This table lists band gap and volume per atom for 11 crystals that contain hafnium, all calculated with PBE in Quantum ESPRESSO.

\begin{tabular}{lrrr}
\hline
crystal & structure & band gap (eV) & volume per atom (Å³) \\
\hline
ZrHfTi2Se8 & Pm & 0.3 & 22.32 \\
HfNF & P-1 & 3.0 & 13.94 \\
HfSiC2 & P6\_3mc & 1.1 & 13.29 \\
ZrHfTiGeO8 & P2 & 3.1 & 12.80 \\
HfO2 & rutile & 3.9 & 12.76 \\
HfTa2NbO8 & Imm2 & 0.0 & 12.22 \\
Zr2Hf2CN3 & R-3m & 0.0 & 12.18 \\
HfTiC2 & R-3m & 0.0 & 11.41 \\
ZrHf2O6 & P-3m1 & 3.5 & 10.99 \\
HfSiGeSnO8 & P-1 & 1.9 & 10.73 \\
HfCrC2 & R-3m & 0.0 & 10.59 \\
\hline
\end{tabular}

With volume per atom at 10.73 Å³ and 10.59 Å³, HfSiGeSnO8 and HfCrC2 are practically twins there, but not in band gap, where they have 1.9 eV and 0.0 eV. Between volume per atom and band gap there's no clear relation in this table. The 4 crystals that contain carbon have a mean band gap of 0.3 eV, the rest 2.2 eV.

PBE usually gives volumes slightly larger than measured, so its densities come out slightly too low.